Here are 12 crystals of space group P-4m2 that contain selenium with their band gap, volume per atom and density. The values come from rev-vdW-DF2 calculations run in CP2K 2026.2.

| crystal | band gap (eV) | volume per atom (Å³) | density (g/cm³) |
|---|---|---|---|
| Li2NbSe2 | 0.0 | 21.1 | 4.2 |
| Zn2SeS | 1.3 | 21.7 | 4.6 |
| Ga3CuAs2Se2 | 0.0 | 23.3 | 5.2 |
| Ga3AuAs2Se2 | 0.0 | 24.7 | 6.0 |
| MgZnSe2 | 1.6 | 25.3 | 4.1 |
| Zn2TeSe | 0.7 | 26.4 | 5.3 |
| ZnCdSe2 | 0.6 | 26.4 | 5.3 |
| Cd2SeS | 0.6 | 27.7 | 5.0 |
| Hg2SeS | 0.0 | 28.7 | 7.4 |
| Cd2TeSe | 0.3 | 32.8 | 5.5 |
| Hg2TeSe | 0.0 | 33.8 | 7.5 |
| Pb2TeSe | 0.2 | 45.5 | 5.7 |

As a rule, though with exceptions, the density is higher where the volume per atom is larger. This does not hold for Cd2SeS and Ga3AuAs2Se2, though: the volume per atom of Cd2SeS is larger (27.7 Å³ compared with 24.7 Å³), yet its density is lower than that of Ga3AuAs2Se2 (5.0 g/cm³ compared with 6.0 g/cm³). A quick reminder of how density works here: it is the mean atomic mass over the volume per atom. In u and Å³, the factor 1.6605 turns this into g/cm³. The volume per atom runs from 21.1 Å³ for Li2NbSe2 up to 45.5 Å³ for Pb2TeSe. For the 4 crystals that contain tellurium, the volume per atom averages 34.6 Å³. The others average 24.9 Å³. Zn2TeSe 26.4 Å³, Cd2TeSe 32.8 Å³, Hg2TeSe 33.8 Å³: a step down the group each time, and each time a rise in the volume per atom.